# Comparing band gap, estimated Vickers hardness and longitudinal speed of sound across crystals of space group I-4m2

We calculated the band gap, estimated Vickers hardness and longitudinal speed of sound of 6 crystals of space group I-4m2 with LDA. The calculations were run in SIESTA. The results are in the table.

```json
[
  {"crystal": "Al2InSb3", "band gap (eV)": 0.9, "estimated Vickers hardness (GPa)": 4, "longitudinal speed of sound (km/s)": 4.322},
  {"crystal": "AlIn2As3", "band gap (eV)": 0.3, "estimated Vickers hardness (GPa)": 5, "longitudinal speed of sound (km/s)": 4.573},
  {"crystal": "In3AsN2", "band gap (eV)": 0.0, "estimated Vickers hardness (GPa)": 4, "longitudinal speed of sound (km/s)": 4.608},
  {"crystal": "Al2InAs3", "band gap (eV)": 1.2, "estimated Vickers hardness (GPa)": 6, "longitudinal speed of sound (km/s)": 5.150},
  {"crystal": "Ga3AsN2", "band gap (eV)": 0.0, "estimated Vickers hardness (GPa)": 9, "longitudinal speed of sound (km/s)": 5.960},
  {"crystal": "AlIn2N3", "band gap (eV)": 0.7, "estimated Vickers hardness (GPa)": 10, "longitudinal speed of sound (km/s)": 6.301}
]
```

Taking only the 3 crystals that contain nitrogen, the mean band gap is 0.2 eV. Taking all the others, it is 0.8 eV. We see no clear link between the longitudinal speed of sound and the band gap here.